**Calculated distance to the site's neighbours and change in volume per atom for point defects in crystals that contain selenium**

Listed are 13 point defects in crystals that contain selenium with their distance to the site's neighbours and change in volume per atom, all calculated with PBE+D3(BJ) as implemented in VASP 6.6.1.

\begin{tabular}{lrrrr}
\hline
crystal & crystal structure & defect & mean distance to neighbours (Å) & change in volume (\%) \\
\hline
WMoSe3S & Pmn2\_1 & 16.7\% P & 2.417 & -3.2 \\
TiSnSe2S2 & P3m1 & 12.5\% P & 2.566 & -2.2 \\
Ga2In2Se3S & P3m1 & Zn-doped, cell of 32 atoms & 2.450 & -2.1 \\
GaSe & R3m & P-doped, cell of 28 atoms & 2.332 & -1.9 \\
WMo3Se5S3 & P3m1 & 11.1\% N & 2.022 & -1.1 \\
TaMoTeSe3 & P3m1 & V-doped, cell of 24 atoms & 2.537 & -1.0 \\
Bi2Sb2Te5Se & P-1 & Pb-doped, cell of 30 atoms & 3.139 & -0.7 \\
NbMo3Se4S4 & P3m1 & As-doped, cell of 36 atoms & 2.554 & -0.5 \\
WMo3Te2Se6 & P3m1 & I-doped, cell of 36 atoms & 2.753 & -0.1 \\
Ta2W2TeSe7 & P3m1 & I-doped, cell of 36 atoms & 2.769 & 0.3 \\
GaIn3Se3S & P3m1 & Pb-doped, +3\% biaxial strain in the (0001) plane, cell of 32 atoms & 2.859 & 0.9 \\
Sb4Te3Se3 & C2/m & 8.33\% Cl & 2.939 & 1.1 \\
PtSnSe3S & P3m1 & Br-doped, cell of 24 atoms & 2.891 & 4.1 \\
\hline
\end{tabular}

The distances to the site's neighbours span 2.022 Å (WMo3Se5S3 with 11.1% N) to 3.139 Å (Pb-doped Bi2Sb2Te5Se). As a rule, though not strictly, distances to the site's neighbours and changes in volume per atom rise together in this table.

TiSnSe2S2 with 12.5% P and WMo3Se5S3 with 11.1% N go against this tendency: TiSnSe2S2 with 12.5% P has the larger distance to the site's neighbours (2.566 Å against 2.022 Å), yet its change in volume per atom is smaller (-2.2 % against -1.1 %). With distances to the site's neighbours of 2.859 Å and 2.891 Å, Pb-doped GaIn3Se3S and Br-doped PtSnSe3S are almost alike in distance to the site's neighbours, yet their changes in volume per atom differ clearly: 0.9 % against 4.1 %. The 5 crystals that contain tellurium have a mean distance to the site's neighbours of 2.827 Å, the others one of 2.511 Å.